**Calculated density, minimum direct gap and mean nearest-neighbour distance of crystals that contain mercury**

Calculations with r2SCAN50 in VASP 6.6.1 gave the density, minimum direct gap and mean nearest-neighbour distance of 6 crystals that contain mercury. The table shows the results. Unlike the other columns, the mean atomic mass is not computed. It is fixed by the formula.

| crystal | density (g/cm³) | mean atomic mass (u) | minimum direct gap (eV) | mean nearest-neighbour distance (Å) |
|---|---|---|---|---|
| Hg3PbTe4 (P-43m) | 7.36 | 164.92 | 2.957 | 2.8645 |
| ZnHg3Te4 (P-43m) | 7.53 | 147.19 | 2.587 | 2.7127 |
| GaHgSbTe (R3m) | 7.07 | 129.92 | 2.533 | 2.6527 |
| MgHgSn2As4 (I-4) | 5.90 | 95.25 | 2.637 | 2.5830 |
| GaHgSbSe (R3m) | 7.01 | 117.76 | 2.436 | 2.5306 |
| GaHgSbS (R3m) | 6.65 | 106.03 | 2.417 | 2.4498 |

The minimum direct gap ranges from 2.417 eV for GaHgSbS to 2.957 eV for Hg3PbTe4. There is a trend between the minimum direct gap and the mean nearest-neighbour distance. Crystals with a larger minimum direct gap mostly show a larger mean nearest-neighbour distance. An exception is MgHgSn2As4. Its minimum direct gap of 2.637 eV is larger than the 2.587 eV of ZnHg3Te4. Its mean nearest-neighbour distance of 2.5830 Å is smaller than the 2.7127 Å of ZnHg3Te4. Along GaHgSbS 2.417 eV, GaHgSbSe 2.436 eV, GaHgSbTe 2.533 eV, only one element is replaced, each time by the next one down its group. Each step raises the minimum direct gap. We can split the table in two. The 3 crystals that contain gallium average 2.462 eV in minimum direct gap. The others average 2.727 eV.